**Change in volume per atom, density of states near the Fermi level and distance to the site's neighbours of point defects in crystals that contain nitrogen**

The following change in volume per atom, density of states near the Fermi level and distance to the site's neighbours values were obtained from unnamed-code calculations with HSE06. The set comprised 9 point defects in crystals that contain nitrogen.

```
crystal   crystal structure                      defect  change in volume (%)  DOS within 0.4 eV of the Fermi level (states/eV per atom)  mean distance to neighbours (Å)
Sc3InN                Pm-3m   O-doped, cell of 40 atoms                 −0.14                                                      0.417                             2.25
In8As5N3              I-4m2   S-doped, cell of 32 atoms                 −0.53                                                      0.075                             2.59
NbN                 WC type  Pt-doped, cell of 36 atoms                  0.45                                                      0.087                             2.39
Sc3GeN2            P6_3/mmc   O-doped, cell of 36 atoms                 −0.21                                                      0.181                             2.27
MoN                P6_3/mmc  Hf-doped, cell of 72 atoms                  0.51                                                      0.290                             2.23
WN                  WC type                    5.56% La                  8.38                                                      0.160                             2.46
Zr3InN2            P6_3/mmc   P-doped, cell of 36 atoms                  2.58                                                      0.371                             2.47
Y4HfN5                 I4/m   B-doped, cell of 30 atoms                  2.18                                                      0.086                             2.42
Ti2GaN             P6_3/mmc  Ge-doped, cell of 32 atoms                 −0.30                                                      0.315                             2.86
```

No clear relation between the distance to the site's neighbours and the density of states near the Fermi level was found in this table. The upper end of the distance to the site's neighbours range was 2.86 Å, for Ge-doped Ti2GaN. The lower end was 2.23 Å, for Hf-doped MoN. WN with 5.56% La (2.46 Å) and P-doped Zr3InN2 (2.47 Å) were nearly equal in distance to the site's neighbours. The density of states near the Fermi level, however, was 0.160 states/eV per atom for WN with 5.56% La and 0.371 states/eV per atom for P-doped Zr3InN2.